### Volume per atom and longitudinal speed of sound for a set of crystals of three elements

We calculate the volume per atom and longitudinal speed of sound of 13 crystals of three elements. We use PBEsol+U and run the calculations in VASP. The table below shows the results.

| crystal | structure | volume per atom (Å³) | longitudinal speed of sound (km/s) |
|---|---|---|---|
| HgZnTe2 | P-4m2 | 30.914 | 3.170 |
| Zn2TeSe | P3m1 | 24.432 | 3.970 |
| FeSbI | Pmn2_1 | 21.523 | 4.327 |
| Cd2SeO | P-4m2 | 21.109 | 3.731 |
| CuAgSe | Cmcm | 19.154 | 2.945 |
| ScNiBi | half-Heusler | 19.094 | 4.454 |
| FeAsI | Pmn2_1 | 18.982 | 4.777 |
| ScNiSb | half-Heusler | 17.928 | 5.478 |
| FePI | Pmn2_1 | 17.492 | 5.321 |
| ScNiP | half-Heusler | 14.390 | 6.900 |
| HfPbO3 | cubic perovskite | 13.786 | 5.418 |
| PbTiO3 | cubic perovskite | 12.296 | 6.233 |
| TiSiO4 | I-4m2 | 10.258 | 9.383 |

The longitudinal speed of sound and the volume per atom tend to move in opposite directions. A higher longitudinal speed of sound usually goes with a smaller volume per atom. An exception is Zn2TeSe against CuAgSe. Its longitudinal speed of sound is higher (3.970 km/s against 2.945 km/s), yet its volume per atom is larger (24.432 Å³ against 19.154 Å³). CuAgSe shows the lowest longitudinal speed of sound, 2.945 km/s. TiSiO4 shows the highest, 9.383 km/s.